# Table of density and volume per atom for crystals that contain phosphorus

Calculations with PBE in the unnamed plane-wave code gave density and volume per atom for 9 crystals that contain phosphorus, as tabulated below. Mean atomic mass comes directly from the chemical formula, not from the calculations.

```
crystal    structure  density (g/cm³)  mean atomic mass (u)  volume per atom (Å³)
CdP3        P6_3/mmc              3.0                  51.3                  28.2
P2C         P4_2/mmc              2.3                  24.7                  17.9
AlB2P3         I-4m2              2.7                  23.6                  14.5
Ga3InP2         P4mm              4.6                  64.3                  23.1
Ge2P3         Cmc2_1              3.8                  47.6                  20.9
SiP5           P-3m1              2.3                  30.5                  21.7
Al4P          P6/mmm              1.8                  27.8                  26.2
BP              Ibam              2.8                  20.9                  12.4
AsP2     cubic Laves              4.7                  45.6                  16.2
```

Crystals with a higher mean atomic mass mostly have a larger volume per atom as well. Compare Ge2P3 and Al4P: Ge2P3 has the higher mean atomic mass (47.6 u, 27.8 u), yet its volume per atom of 20.9 Å³ is smaller than that of Al4P, 26.2 Å³. Values of volume per atom range from 12.4 Å³ for BP to 28.2 Å³ for CdP3.